**Table of zinc-doped crystals with their maximum gap near the Fermi level and maximum atomic spin moment**

Calculations with PBEsol, run in VASP 6.6.1, provide the maximum gap near the Fermi level and maximum atomic spin moment of the 11 zinc-doped crystals in the table below.

```
crystal    crystal structure                                                             defect  max. gap near the Fermi level (eV)  max. spin moment of an atom (μB)
AlFeBi2O6                 R3                                         Zn-doped, cell of 40 atoms                                 0.4                             3.688
In2O3                   R-3c                                         Zn-doped, cell of 30 atoms                                 1.0                             0.125
AlInO3                   R3c                                         Zn-doped, cell of 40 atoms                                 2.2                             0.094
ScAlIn2O6                 R3                                         Zn-doped, cell of 40 atoms                                 2.5                             0.104
AlN              zinc blende                                         Zn-doped, cell of 54 atoms                                 2.9                             0.112
LuAlGa2O6                 R3                                         Zn-doped, cell of 40 atoms                                 3.0                             0.098
Ba2TaAlO6              Fm-3m                                         Zn-doped, cell of 40 atoms                                 3.4                             0.114
LiCl                    R-3m  Zn-doped, +1% biaxial strain in the (111) plane, cell of 32 atoms                                 3.7                             0.394
CsAlO2                 Fd-3m                                         Zn-doped, cell of 32 atoms                                 4.1                             0.117
KBe2BO3F2                R32                                         Zn-doped, cell of 36 atoms                                 5.2                             0.256
Al2O3                   R-3c                                         Zn-doped, cell of 40 atoms                                 5.4                             0.123
```

Knowing the maximum gap near the Fermi level of a crystal in this table tells us little about its maximum atomic spin moment.